# Calculated density of states near the Fermi level and Fermi velocity for crystals that contain zinc

None of the values in this table are measured. The density of states near the Fermi level and Fermi velocity of these 15 crystals that contain zinc come from WC calculations carried out in Elk 10.4.9. Keep in mind that the structures were not relaxed with the same method: the relaxation was done with PBEsol. The mean atomic mass follows from the formula of each crystal and was not calculated.

```
crystal   structure  mean atomic mass (u)  DOS within 0.2 eV of the Fermi level (states/eV per atom)  mean Fermi velocity (×10⁵ m/s)
ZnNi3    Cu3Au type                  60.4                                                       1.03                           2.487
ZnFe3    Cu3Au type                  58.2                                                       0.96                           2.789
ZrZn3    Cu3Au type                  71.8                                                       0.65                           4.326
ZnCoTe2        R-3m                  94.9                                                       0.64                           4.405
ZnCrTe2        R-3m                  93.1                                                       0.44                           4.423
LaZn      CsCl type                 102.1                                                       1.01                           4.424
MnZn3    Cu3Au type                  62.8                                                       0.56                           4.627
HfZn3    Cu3Au type                  93.7                                                       0.60                           4.751
MnZnTe2        R-3m                  93.9                                                       0.51                           4.885
NbZn3    Cu3Au type                  72.3                                                       0.34                           5.574
TaZn3    Cu3Au type                  94.3                                                       0.31                           5.994
Li3Zn         Fm-3m                  21.5                                                       0.45                           7.432
LiZn          Fd-3m                  36.2                                                       0.31                          10.124
Zn3Sb    Cu3Au type                  79.5                                                       0.33                          12.045
ZnAg      CsCl type                  86.6                                                       0.24                          14.647
```

If we sort the table by density of states near the Fermi level, ZnNi3 comes out on top with 1.03 states/eV per atom and ZnAg at the bottom with 0.24 states/eV per atom. As a rule, the crystals with a higher density of states near the Fermi level have a lower Fermi velocity, though the rule is not strict. HfZn3 and ZnCrTe2 run against this: HfZn3 has the higher density of states near the Fermi level (0.60 states/eV per atom against 0.44 states/eV per atom), yet its Fermi velocity is higher (4.751 ×10⁵ m/s against 4.423 ×10⁵ m/s). LaZn and ZrZn3 form another exception. LaZn has the higher density of states near the Fermi level (1.01 states/eV per atom against 0.65 states/eV per atom), yet its Fermi velocity is higher, with 4.424 ×10⁵ m/s compared with 4.326 ×10⁵ m/s for ZrZn3.